# Calculated values of lattice parameter a and band gap for crystals of space group P-43m

Calculations with TM in VASP 6.6.1 were carried out for 8 crystals of space group P-43m. The resulting lattice parameter a and band gap are summarized in the table. Unlike the other quantities, the mean atomic mass was not calculated but derived from the formula.

```json
[
  {"crystal": "Mg3HgTe4", "mean atomic mass (u)": 98.0, "a (Å)": 6.4471, "band gap (eV)": 1.4},
  {"crystal": "Mg3CdTe4", "mean atomic mass (u)": 87.0, "a (Å)": 6.4425, "band gap (eV)": 2.2},
  {"crystal": "Mg3ZnTe4", "mean atomic mass (u)": 81.1, "a (Å)": 6.3360, "band gap (eV)": 2.2},
  {"crystal": "Mg3BeTe4", "mean atomic mass (u)": 74.0, "a (Å)": 6.2199, "band gap (eV)": 2.6},
  {"crystal": "Sn7C", "mean atomic mass (u)": 105.4, "a (Å)": 6.1513, "band gap (eV)": 0.0},
  {"crystal": "Cu3AsSe4", "mean atomic mass (u)": 72.7, "a (Å)": 5.5222, "band gap (eV)": 0.0},
  {"crystal": "Si4Ge3C", "mean atomic mass (u)": 42.8, "a (Å)": 5.2163, "band gap (eV)": 0.0},
  {"crystal": "Si4GeC3", "mean atomic mass (u)": 27.6, "a (Å)": 4.6407, "band gap (eV)": 0.0}
]
```

The lattice parameter a is largest for Mg3HgTe4 (6.4471 Å) and smallest for Si4GeC3 (4.6407 Å). Crystals with a larger lattice parameter a tend to have a higher mean atomic mass as well. One deviation is seen for Mg3CdTe4 compared with Sn7C: the lattice parameter a is larger for Mg3CdTe4 (6.4425 Å) than for Sn7C (6.1513 Å), whereas the mean atomic mass of Mg3CdTe4 (87.0 u) is lower than that of Sn7C (105.4 u). Nearly matching lattice parameters a (6.2199 Å and 6.1513 Å) are found for Mg3BeTe4 and Sn7C, yet their mean atomic masses of 74.0 u and 105.4 u are clearly distinct. For the remaining crystals the mean lattice parameter a is 5.3826 Å, whereas for the 4 crystals that contain tellurium it is 6.3614 Å.